Listed below are the outward shift of the neighbours and maximum shift of a host atom of 10 point defects in crystals that contain oxygen, as calculated with PET-OMAD-S in UPET 0.3.1.

```
crystal,crystal structure,defect,mean outward shift of neighbours (Å),max. shift of a host atom (Å)
MgZn3O4,Pm-3m,"Mg-on-Zn antisite, cell of 32 atoms",-0.017,0.02
ReO3,ReO3 type,"O vacancy, cell of 31 atoms",0.065,0.07
CaCuO2,P4/mmm,"Cu vacancy, cell of 31 atoms",0.101,0.14
AlGaO3,Cc,"Ga-on-Al antisite, cell of 30 atoms",0.068,0.17
SrSb2O6,P-31m,"O vacancy, cell of 26 atoms",-0.082,0.17
TiO2,P6_3/mmc,"O vacancy (site 2 of 2), cell of 35 atoms",-0.133,0.21
AlGaIn2O6,R3,"In-on-Al antisite, cell of 40 atoms",0.167,0.21
Zn2BiSbO6,R-3,"Zn-on-Sb antisite, cell of 40 atoms",0.064,0.21
TaWO4,P-42_1m,"W vacancy, cell of 23 atoms",0.184,0.29
SiO2,C222_1,"O vacancy (site 2 of 3), cell of 35 atoms",-0.466,0.96
```

In this table, maximum shift of a host atom and outward shift of the neighbours show no clear relation. Of all entries, the O vacancy in SiO2 has the largest maximum shift of a host atom (0.96 Å) and the Mg-on-Zn antisite in MgZn3O4 the smallest (0.02 Å).